### Computed shear modulus and elastic constant C13 for crystals that contain carbon

The following table summarizes the shear modulus and elastic constant C13 of 16 crystals that contain carbon, as calculated with MACE at the MACE-MPA-0 level.

```
crystal      structure  shear modulus (GPa)  C13 (GPa)
CaTaB4C4          P4/m                   72      50.86
InBiC3N6           R3c                   16      58.31
Al5Ga5P2C6        P3m1                   50      86.86
Al6C3O2           R-3m                   55     115.61
HfTaAl4C5          R3m                  117     114.04
TaNb5C6            P-6                   80     195.58
TaVC2            P-3m1                  166     229.91
Zr2CN           P4/mmm                  180     121.91
Cr3Ga2Fe3C2      P-4m2                   85      82.72
Zr3Ta3Al2C4       P3m1                  113     120.01
ZrTa2SiC2        P-3m1                   77     146.98
CrMoCN            P3m1                  146     258.94
GePb5C4            R3m                   20      48.96
TiCdCo6C2       P4/mmm                   87     127.83
Ti6AlGaC2       P4/mmm                   89      96.21
Zr2NbCN2          I4mm                  135     131.89
```

The elastic constant C13 ranges from 48.96 GPa for GePb5C4 to 258.94 GPa for CrMoCN. In most cases, the shear modulus is higher where the elastic constant C13 is higher. This tendency does not hold for ZrTa2SiC2 and HfTaAl4C5. Although ZrTa2SiC2 has the higher elastic constant C13 of the two (146.98 GPa against 114.04 GPa), its shear modulus, 77 GPa, is lower than that of HfTaAl4C5, 117 GPa.